### Calculated density of states near the Fermi level, formation energy and mean nearest-neighbour distance for crystals that contain nickel

The table lists 12 crystals that contain nickel with their density of states near the Fermi level, formation energy and mean nearest-neighbour distance. All values were calculated with PBEsol in Quantum ESPRESSO.

```
crystal,structure,DOS within 0.2 eV of the Fermi level (states/eV per atom),formation energy (eV/atom),mean nearest-neighbour distance (Å)
V2Ni,antifluorite,1.81,0.499,2.3865
Ni2Pd,P-3m1,1.66,0.078,2.4748
CoNi2Cu3,Cm,1.33,0.163,2.3951
NiIr5,P-6m2,1.26,0.081,2.6284
CoNi6Cu,P4/mmm,1.17,0.009,2.4415
CoNi,R-3m,1.07,0.006,2.4426
LaNi5,P6/mmm,0.99,-0.253,2.4900
Sr2NiMoS6,Fm-3m,0.76,-0.916,2.4801
Al2Ni2Cu,P3m1,0.55,-0.360,2.3671
Ni3AuSn4,P2/m,0.50,-0.268,2.5500
NiGe,CsCl type,0.49,-0.119,2.5344
NiCu5,C2/m,0.42,0.004,2.4930
```

Crystals with a higher formation energy tend to have a higher density of states near the Fermi level as well. The rule is not strict. NiCu5 is an exception. Its formation energy is higher than that of Sr2NiMoS6 (0.004 eV/atom against -0.916 eV/atom). Yet its density of states near the Fermi level is lower: 0.42 states/eV per atom against 0.76 states/eV per atom. The density of states near the Fermi level ranges from 0.42 states/eV per atom for NiCu5 to 1.81 states/eV per atom for V2Ni.